This table holds calculated work function and mean nearest-neighbour distance for 8 single layers. The method is optB86b-vdW, and the program is VASP 6.6.1.

| crystal | work function (eV) | mean nearest-neighbour distance (Å) |
|---|---|---|
| WS2 | 5.77 | 2.41 |
| WSe2 | 5.12 | 2.54 |
| ReSnSe2S2 | 5.44 | 2.48 |
| Si | 4.68 | 2.25 |
| MoSnSe2S2 | 5.88 | 2.50 |
| HfTeSe | 4.90 | 2.74 |
| GeSe2 | 5.72 | 2.59 |
| WSnSe2S2 | 5.82 | 2.49 |

The mean nearest-neighbour distance ranges from 2.25 Å for Si up to 2.74 Å for HfTeSe. Sorting by work function does not bring the mean nearest-neighbour distance into any clear order.